Films with (10-10) faces that contain nitrogen: mean nearest-neighbour distance, density of states near the Fermi level and surface energy

Below are mean nearest-neighbour distance, density of states near the Fermi level and surface energy for 11 films with (10-10) faces that contain nitrogen. Every value comes from PBEsol calculations done in Quantum ESPRESSO.

```
crystal          crystal structure    film  mean nearest-neighbour distance (Å)  DOS within 0.2 eV of the Fermi level (states/eV per atom)  surface energy (J/m²)
HfTiN2(10-10)                P-3m1  10.5 Å                               2.1308                                                       0.43                    1.9
TiMoN2(10-10)                P-3m1   7.4 Å                               2.0667                                                       0.56                    2.3
TaMoN2(10-10)                P-3m1   7.4 Å                               2.1212                                                       0.44                    2.4
HfN(10-10)               NiAs type  10.8 Å                               2.2098                                                       0.38                    2.4
Zr2NbN3(10-10)               P-3m1   8.3 Å                               2.1153                                                       0.56                    2.7
Zr2CN(10-10)                  R-3m   3.8 Å                               2.1341                                                       0.39                    2.8
Zr2HfN3(10-10)               P-3m1  11.1 Å                               2.1643                                                       0.37                    2.8
Ti2CrN3(10-10)               P-3m1  10.3 Å                               1.9574                                                       0.43                    2.8
Ti2NbN3(10-10)               P-3m1   7.8 Å                               2.0079                                                       0.53                    2.8
Zr2HfCN2(10-10)              P-3m1   5.6 Å                               2.0805                                                       0.56                    3.0
Ti2CN(10-10)                  R-3m   4.3 Å                               1.9621                                                       0.56                    3.6
```

- The mean nearest-neighbour distance of Ti2CrN3(10-10) is 1.9574 Å, close to the 1.9621 Å of Ti2CN(10-10), yet the density of states near the Fermi level is 0.43 states/eV per atom for one and 0.56 states/eV per atom for the other.
- Set side by side, mean nearest-neighbour distance and density of states near the Fermi level mostly run against each other, a larger mean nearest-neighbour distance going with a lower density of states near the Fermi level.
- An exception is Zr2NbN3(10-10) against Ti2CrN3(10-10). Its mean nearest-neighbour distance is larger (2.1153 Å against 1.9574 Å), yet its density of states near the Fermi level is higher (0.56 states/eV per atom against 0.43 states/eV per atom).